### Computed Young's modulus, bulk modulus and Debye temperature of crystals of space group R-3

Listed below are the Young's modulus, bulk modulus and Debye temperature of 17 crystals of space group R-3. The values were calculated with MACE at the MACE-MPA-0 level. The mean atomic mass column is determined by the formula of each crystal, not by the calculations.

```
crystal        Young's modulus (GPa)  bulk modulus (GPa)  elastic Debye temperature (K)  mean atomic mass (u)
ScAlGa2O6                     229.72              162.19                          654.0                 30.74
Na6CuAgO4                      30.66               41.35                          247.1                 31.11
Sc2GaInO6                     182.13              169.39                          532.8                 37.04
MgGeS3                         64.81               69.60                          336.0                 38.62
GePbB2O6                      140.91              119.71                          451.4                 39.74
RbSn2As3O12                    85.84               47.53                          375.7                 41.09
La2MgSiO6                     225.10              169.99                          554.1                 42.62
InTlB2O6                      142.82              132.35                          432.1                 43.68
CaLa2MnO6                     108.12              125.35                          369.6                 46.88
Nd2AlGaO6                     234.41              180.90                          531.7                 48.12
LaZn2SbO6                     122.37              126.89                          389.8                 48.74
Cd4SiGeSn2O12                 205.95              172.53                          491.8                 48.99
ScAlBi2O6                     160.59               99.56                          412.8                 58.59
LaCu3S3                        81.74               65.80                          303.9                 60.82
ScGaBi2O6                     140.99               95.74                          373.9                 62.86
ScInBi2O6                     128.78               91.07                          350.6                 67.37
Pd3PtSe8                       67.81               72.21                          220.3                 95.51
```

Crystals with a higher Young's modulus tend to show a higher Debye temperature as well. One counterexample is found in ScInBi2O6, whose Young's modulus is higher than that of RbSn2As3O12 (128.78 GPa against 85.84 GPa) while its Debye temperature is lower (350.6 K against 375.7 K).

Another deviation is observed for Nd2AlGaO6 relative to La2MgSiO6. The Young's modulus of Nd2AlGaO6 is higher, at 234.41 GPa compared with 225.10 GPa, whereas its Debye temperature is lower, at 531.7 K compared with 554.1 K. The series ScAlBi2O6 412.8 K, ScGaBi2O6 373.9 K, ScInBi2O6 350.6 K shows the Debye temperature falling at each step as one element is replaced by the next heavier member of its group. Averaged over the 14 crystals that contain oxygen, the Debye temperature amounts to 440.5 K. The average over the rest of the table is 286.7 K.